Table of ionisation energy, electron affinity and minimum direct gap for films with (010) faces that contain nitrogen

The table lists ionisation energy, electron affinity and minimum direct gap for 9 films with (010) faces that contain nitrogen, calculated at the HSE06@PBE level with GPAW. All crystal structures are those relaxed with PBE before the present runs.

| crystal | crystal structure | film | ionisation energy (eV) | electron affinity (eV) | minimum direct gap (eV) |
|---|---|---|---|---|---|
| GaInN2(010) | Pmc2_1 | 11.8 Å | 5.861 | 4.6 | 1.28 |
| GeSnN2(010) | Ima2 | 11.7 Å | 4.797 | 3.5 | 1.71 |
| Ga2InN3(010) | Imm2 | 10.0 Å | 6.654 | 4.9 | 1.80 |
| AlGa2AsPN(010) | – | 7 Å, As at the surface | 5.919 | 3.4 | 2.50 |
| ZnGeN2(010) | Pna2_1 | 16.2 Å | 6.964 | 4.1 | 2.84 |
| Ga3AlN4(010) | Cm | 8.0 Å | 6.619 | 3.6 | 3.05 |
| AlBN2(010) | Cm | 6.8 Å | 5.455 | 2.4 | 3.07 |
| AlB2N3(010) | Cm | 7.9 Å | 5.972 | 2.4 | 3.63 |
| ZnSiN2(010) | Pna2_1 | 9.5 Å | 7.100 | 3.3 | 4.02 |

The minimum direct gap tends to run against the electron affinity: a larger electron affinity usually comes with a smaller minimum direct gap. The tendency does not hold for ZnGeN2(010) and GeSnN2(010). With a larger electron affinity (4.1 eV against 3.5 eV), ZnGeN2(010) still has a larger minimum direct gap (2.84 eV against 1.71 eV). The minimum direct gap ranges from 1.28 eV for GaInN2(010) to 4.02 eV for ZnSiN2(010).